**Calculated shear modulus, mean nearest-neighbour distance and bulk modulus of crystals that contain germanium**

Using VASP 6.6.1 with LDA, we obtained the shear modulus, mean nearest-neighbour distance and bulk modulus of 7 crystals that contain germanium, listed below.

```
crystal	shear modulus (GPa)	mean nearest-neighbour distance (Å)	bulk modulus (GPa)
Si3Ge3N8 (C2)	125	1.75	239.2
Al3Ni4Ge (Im-3m)	70	2.46	188.5
AlNi4Ge3 (Im-3m)	34	2.50	171.4
TiTaGe2 (Amm2)	47	2.68	166.9
MgCdGe (half-Heusler)	23	2.73	60.1
Mg8Si3Ge (Pm-3m)	46	2.72	58.7
Mg4SiGe (P4/mmm)	45	2.72	58.0
```

- MgCdGe shows the largest mean nearest-neighbour distance in the table, at 2.73 Å, while Si3Ge3N8 shows the smallest, at 1.75 Å.
- As a general tendency, the mean nearest-neighbour distance is smaller in crystals whose bulk modulus is higher.
- An exception appears for MgCdGe and Mg4SiGe, where MgCdGe has the higher bulk modulus (60.1 GPa against 58.0 GPa) but a larger mean nearest-neighbour distance (2.73 Å against 2.72 Å).